### Density of states near the Fermi level and formation energy for a set of crystals of space group P2/m

The table lists the density of states near the Fermi level and formation energy of 12 crystals of space group P2/m, calculated with r2SCAN in VASP. Mean atomic mass is determined by the formula and was not computed.

| crystal | mean atomic mass (u) | DOS within 0.2 eV of the Fermi level (states/eV per atom) | formation energy (eV/atom) |
|---|---|---|---|
| CaIn2C2 | 59 | 0.26 | 0.737 |
| AgMo3 | 99 | 0.73 | 0.403 |
| Al5Cd3 | 59 | 0.34 | 0.189 |
| Nb3Ag | 97 | 0.75 | 0.164 |
| Al6Cu2Ag | 44 | 0.24 | 0.047 |
| NbW2Mo | 139 | 0.39 | -0.065 |
| PtSnSe4 | 105 | 0.32 | -0.189 |
| Au3PdSn4 | 147 | 0.32 | -0.232 |
| HgSnPb2Te4 | 156 | 0.22 | -0.308 |
| Al3Ni2Ag | 51 | 0.30 | -0.356 |
| Ti3Nb2Ru5 | 83 | 0.62 | -0.610 |
| ZrTi2MoC4 | 41 | 0.37 | -0.775 |

Within this table, density of states near the Fermi level does not follow formation energy in any evident way.